# Calculated net spin moments per atom of crystals that contain iron

Using GPAW 26.7.0 and RPBE, we calculated the net spin moments per atom for 12 crystals that contain iron, and the table shows the results. These calculations start from structures that had already been relaxed with another method, PBEsol. The mean atomic mass is not a calculated result. It follows directly from each crystal's formula.

| crystal | structure | net moment per atom (μB) | mean atomic mass (u) |
|---|---|---|---|
| FeCu | P4/mmm | 1.27 | 59.70 |
| In2Fe9GeC3 | P-3m1 | 0.63 | 56.06 |
| FePt6Si | P4/mmm | 0.00 | 156.80 |
| FeNi | P4/mmm | 1.61 | 57.27 |
| ZnFe2Co3O8 | Imm2 | 0.36 | 34.42 |
| FeSi2 | I4/mcm | 0.00 | 37.34 |
| BaFe2PbO6 | P4/mmm | 0.72 | 55.22 |
| FeNiPdPt | Pmmm | 1.17 | 104.01 |
| FeAuSe2 | Amm2 | 0.80 | 102.69 |
| TlFeNiS2 | I-4m2 | 0.43 | 76.61 |
| FeGe | P6/mmm | 0.66 | 64.24 |
| LiFePO4 | I-4 | 0.57 | 22.54 |

Sorting the crystals by mean atomic mass does not bring any clear order to their net spin moments per atom. Among the 3 crystals that contain nickel, the mean net spin moment per atom is 1.07 μB. The remaining crystals average 0.56 μB.